# Volume per atom and density of crystals of space group P2/m

The table lists volume per atom and density for 14 crystals of space group P2/m, calculated with rVV10 in VASP 6.6.1. The mean atomic mass depends only on the formula of a crystal and is therefore not part of the calculated results.

| crystal | mean atomic mass (u) | volume per atom (Å³) | density (g/cm³) |
|---|---|---|---|
| ZrTiSe4 | 76 | 24.31 | 5.2 |
| NbSnS4 | 57 | 22.49 | 4.2 |
| HfPtTe4 | 147 | 29.91 | 8.2 |
| PtWSe2S2 | 100 | 21.42 | 7.8 |
| FeNiH4O4 | 18 | 8.15 | 3.7 |
| PtWSe4 | 116 | 22.75 | 8.5 |
| GeSnI4 | 116 | 39.51 | 4.9 |
| HfPdS4 | 69 | 20.84 | 5.5 |
| Ge2Sn4Te3Se3 | 103 | 29.67 | 5.8 |
| TiSnSe4 | 80 | 25.18 | 5.3 |
| HfSnS4 | 71 | 23.30 | 5.1 |
| NbPtSe4 | 101 | 23.38 | 7.1 |
| Pt3SnSe4S4 | 96 | 21.72 | 7.3 |
| TiPtSe4 | 93 | 22.69 | 6.8 |

In most pairs of crystals, the one with the higher mean atomic mass also has the higher density. A departure from this pattern is seen for GeSnI4 and TiPtSe4. Their mean atomic masses are 116 u and 93 u, so GeSnI4 has the higher mean atomic mass, but the densities are 4.9 g/cm³ and 6.8 g/cm³, so the density of GeSnI4 is lower. The lower density of GeSnI4 compared with TiPtSe4 comes entirely from the space its atoms occupy. Its volume per atom is 39.51 Å³, while that of TiPtSe4 is 22.69 Å³, and this difference is large enough to offset the heavier atoms of GeSnI4. The mean density is 7.6 g/cm³ for the 6 crystals that contain platinum and 5.0 g/cm³ for all other entries. It should be kept in mind that these calculations say nothing about whether each crystal can actually be made. Some of them are known only on paper.